For 10 crystals of space group Cmmm that contain tungsten, the shear modulus and density were calculated with PBEsol in the unnamed code and are given in the table.

```
crystal,shear modulus (GPa),density (g/cm³)
TiTa4Al18W,107.92,6.5
TiWO4,112.46,7.6
WSiO4,167.97,8.2
Al2W,61.14,8.8
RuWO4,116.85,9.0
Ti6Co2NiW3,65.47,9.9
W2Si3Ge,187.27,10.6
IrWO4,93.56,11.2
ZrW,49.09,12.7
TaW7,143.09,19.2
```

Here shear modulus and density vary without a clear connection.